Computed volume per atom and formation energy for crystals that contain terbium

The following table summarizes the volume per atom and formation energy of 11 crystals that contain terbium, as calculated with VASP at the PBE level. The mean atomic mass was obtained from the formula and not from the calculations.

\begin{tabular}{lrrr}
\hline
crystal & volume per atom (Å³) & formation energy (eV/atom) & mean atomic mass (u) \\
\hline
Tb5CoBi3 (P6\_3/mcm) & 27.3 & -0.624 & 165 \\
Tb8MnTl3 (P6\_3mc) & 28.0 & -0.202 & 162 \\
Tb3Fe2Cu2Pb4 (C2/m) & 22.2 & -0.159 & 140 \\
TbCoHg (Pnma) & 20.0 & -0.157 & 139 \\
TbNi5Hg (R-3m) & 14.4 & -0.236 & 93 \\
Ca6TbFe4Sb13 (P4/m) & 24.6 & -0.484 & 92 \\
Tb3Ga2Ni6 (Im-3m) & 16.0 & -0.543 & 88 \\
Tb2Ga8Fe (P4/mmm) & 18.4 & -0.446 & 85 \\
TbMn2OsB4 (Cmcm) & 10.4 & -0.298 & 63 \\
TbNi10Si2 (P4/nmm) & 12.0 & -0.438 & 62 \\
Tb2Ni17Si8P (Fmmm) & 12.3 & -0.584 & 56 \\
\hline
\end{tabular}

In most cases, the volume per atom is larger where the mean atomic mass is higher. Contrary to this tendency, TbCoHg has a higher mean atomic mass than Ca6TbFe4Sb13 (139 u against 92 u), while its volume per atom is smaller (20.0 Å³ against 24.6 Å³). The trend is not followed by TbNi5Hg and Tb2Ga8Fe either. With 93 u, TbNi5Hg has the higher mean atomic mass of the two (compared with 85 u for Tb2Ga8Fe), but its volume per atom of 14.4 Å³ is smaller than that of Tb2Ga8Fe, 18.4 Å³.

Measured volumes are, as a rule, slightly smaller than those calculated with PBE. The calculated densities are accordingly somewhat too low.